Here we compare density and volume per atom for 11 crystals of space group P6/mmm that contain manganese. The values come from calculations with PBE, run in the unnamed code. The calculations do not give the mean atomic mass. It follows directly from the formula.

| crystal | mean atomic mass (u) | density (g/cm³) | volume per atom (Å³) |
|---|---|---|---|
| MnWB4 | 47 | 9.465 | 8.25 |
| Mn | 55 | 8.463 | 10.78 |
| MnNi2 | 57 | 7.851 | 12.15 |
| MnIrB3 | 56 | 7.679 | 12.09 |
| TaMn2N3 | 55 | 7.086 | 13.00 |
| MnIn3 | 100 | 6.645 | 24.95 |
| NbMnN2 | 44 | 4.929 | 14.81 |
| CsMn2 | 81 | 4.143 | 32.44 |
| Mn2Al2Cu | 45 | 4.038 | 18.70 |
| MnAl5 | 32 | 3.567 | 14.73 |
| NaMn | 39 | 2.148 | 30.12 |

Volume per atom and density tend to move in opposite directions. Where the volume per atom is larger, the density is mostly lower. One exception is MnIn3 compared with MnAl5. The volume per atom of MnIn3 is larger (24.95 Å³ against 14.73 Å³). Its density, 6.645 g/cm³, is still higher than the 3.567 g/cm³ of MnAl5.

Why is MnIn3 denser than MnAl5? Its atoms take up more room, but they are heavier. The mean atomic mass is 100 u for MnIn3 and 32 u for MnAl5. Since density is mass over volume per atom, the heavier atoms decide it. At the top of the range is CsMn2, with the largest volume per atom: 32.44 Å³. At the bottom is MnWB4, with 8.25 Å³.